# Crystals that contain cadmium compared by minimum optical phonon frequency and volume per atom

The table below lists the minimum optical phonon frequency and volume per atom of 19 crystals that contain cadmium. I calculate all values with MACE-MPA-0 in MACE.

| crystal | structure | min. optical phonon at Γ (cm⁻¹) | volume per atom (Å³) |
|---|---|---|---|
| SrCd2IrO6 | Fm-3m | −236.5 | 15.54 |
| Ga2CdSnO6 | P-6m2 | −204.0 | 13.31 |
| ZnCdNi4O8 | F-43m | −135.1 | 10.81 |
| Na2CdSe2O6 | R-3m | −130.3 | 15.51 |
| InCd2AsO2 | I4/mmm | −71.5 | 18.16 |
| CdHgTeSe | I-4m2 | 11.4 | 33.78 |
| CdCu2O3 | P3m1 | 16.7 | 13.22 |
| Zn2Cd2TeS3 | P3m1 | 26.4 | 25.31 |
| CdAg2Sn | P3m1 | 27.4 | 21.53 |
| MgZn2Cd2S5 | R3m | 29.5 | 23.16 |
| MgCd3Se2S2 | P3m1 | 30.6 | 27.50 |
| ZnCdTe2 | R3m | 32.1 | 33.24 |
| Al2Cd3Pt3 | Pmm2 | 45.0 | 18.12 |
| MgZn2CdO4 | Amm2 | 47.5 | 14.07 |
| CdSiTeC | P3m1 | 50.1 | 22.34 |
| Mn5CdS6 | C2/m | 51.0 | 18.15 |
| CdZnS2 | P-4m2 | 67.9 | 23.04 |
| Zn3CdSn2O8 | Imm2 | 73.9 | 12.74 |
| ZnCdGe4O10 | Amm2 | 75.3 | 11.81 |

The volume per atom ranges from 10.81 Å³ for ZnCdNi4O8 up to 33.78 Å³ for CdHgTeSe. The minimum optical phonon frequency tells you little about the volume per atom here. The two show no clear link in this table. The mean volume per atom is 28.67 Å³ among the crystals that contain tellurium (there are 4) and 17.11 Å³ among the others.

A negative phonon frequency in this table stands for an imaginary frequency. It indicates that the structure does not remain stable in this form.